Below are 13 crystals that contain oxygen. Their band gap, volume per atom and density come from rSCAN calculations run in VASP 6.6.1. Mean atomic masses are given for comparison. They follow from the formula and are not an output of the calculations.

| crystal | structure | band gap (eV) | volume per atom (Å³) | mean atomic mass (u) | density (g/cm³) |
|---|---|---|---|---|---|
| SiO2 | rutile | 6.483 | 7.76 | 20.03 | 4.283 |
| SiO2 | R32 | 6.346 | 15.88 | 20.03 | 2.094 |
| BaWO4 | I4_1/a | 5.096 | 16.74 | 64.19 | 6.367 |
| Li5TaO5 | C2/m | 4.287 | 9.67 | 26.88 | 4.617 |
| TiO2 | Pnma | 3.460 | 16.68 | 26.62 | 2.650 |
| MgZnO2 | P3m1 | 2.324 | 11.76 | 30.42 | 4.296 |
| Sc2SO2 | I4/mmm | 2.140 | 14.01 | 30.79 | 3.649 |
| ZrTiGe2O6 | I4mm | 1.833 | 13.35 | 38.03 | 4.732 |
| LiCoO2 | P6_3mc | 1.826 | 7.99 | 24.47 | 5.086 |
| ZrTiSn2O6 | P4mm | 1.778 | 13.65 | 47.25 | 5.749 |
| Ba2ScTaO6 | P4/mmm | 1.472 | 14.00 | 59.66 | 7.075 |
| BaSnCO | P3m1 | 0.269 | 20.57 | 71.01 | 5.733 |
| IrO2 | rutile | 0.000 | 10.71 | 74.74 | 11.583 |

As a tendency, the crystals with the larger band gaps are those with the lower mean atomic masses, with some exceptions. This does not hold for BaWO4 against LiCoO2. With 5.096 eV its band gap is larger than the 1.826 eV of LiCoO2, but its mean atomic mass is higher: 64.19 u compared with 24.47 u. The band gap is largest for SiO2 (rutile) (6.483 eV) and smallest for IrO2 (0.000 eV).